# Worked example: densities of states near the Fermi level of crystals that contain niobium

This exercise uses 17 crystals that contain niobium. Their densities of states near the Fermi level come from calculations with RPBE in Elk. Structure relaxation was done earlier, with PBEsol. The mean atomic mass does not come from the calculations. It is found from the formula alone.

```
crystal	structure	DOS within 0.2 eV of the Fermi level (states/eV per atom)	mean atomic mass (u)
NbN	rock salt	0.48	53.5
NbP	rock salt	0.72	61.9
TiNbMo2	Heusler	1.08	83.2
TaNbMo2	Heusler	0.59	116.4
TiNb	CsCl type	1.92	70.4
NbB2	P6/mmm	0.33	38.2
TaNbN2	P-6m2	0.07	75.5
NbP	WC type	0.25	61.9
NbWMo2	Heusler	0.49	117.2
NbP	zinc blende	1.03	61.9
NbRu	CsCl type	1.53	97.0
NbMoGe4	P4/mmm	0.31	79.9
NbSiC2	P6_3mc	0.41	36.3
LiNb	CsCl type	0.64	49.9
TaNbC2	P-6m2	0.81	74.5
TaNbP2	P-6m2	0.18	84.0
NbNiWMo	F-43m	1.21	107.8
```

In this table, knowing the density of states near the Fermi level does not tell us much about the mean atomic mass. The density of states near the Fermi level ranges from 0.07 states/eV per atom for TaNbN2 to 1.92 states/eV per atom for TiNb.